Summary of formation energy and maximum atomic spin moment across crystals of space group Cm

I've put the formation energy and maximum atomic spin moment of 14 crystals of space group Cm into the table below. The figures come from PBEsol calculations run in VASP 6.6.1. The mean atomic mass follows from the formula alone and needs no calculation of this kind.

```
crystal     formation energy (eV/atom)  max. spin moment of an atom (μB)  mean atomic mass (u)
CrMoN3F3                         -0.99                               1.0                    31
Fe3CoNiPd                         0.02                               2.7                    65
Fe3CoPt3                         -0.10                               2.8                   116
Fe3CoPd3                          0.04                               2.8                    78
Ta4Co6CuRh                       -0.20                               0.9                   104
Fe3CoNi3                          0.01                               2.5                    58
Co2NiRu                           0.13                               1.3                    69
Ni2Pt3Ir5                         0.05                               0.3                   166
Mn2Fe2Co                          0.02                               1.1                    56
Al4Co2Ni                         -0.46                               0.4                    41
GaMo4Se4S4                       -0.71                               0.2                    69
Li2Mn3Te4                        -0.22                               4.2                    77
HfTiNbVO8                        -2.97                               1.7                    42
Ba2FeNiF8                        -2.85                               3.8                    45
```

As far as this table goes, knowing the maximum atomic spin moment of a crystal tells you little about its mean atomic mass. The maximum atomic spin moment is largest for Li2Mn3Te4, at 4.2 μB, and smallest for GaMo4Se4S4, at 0.2 μB.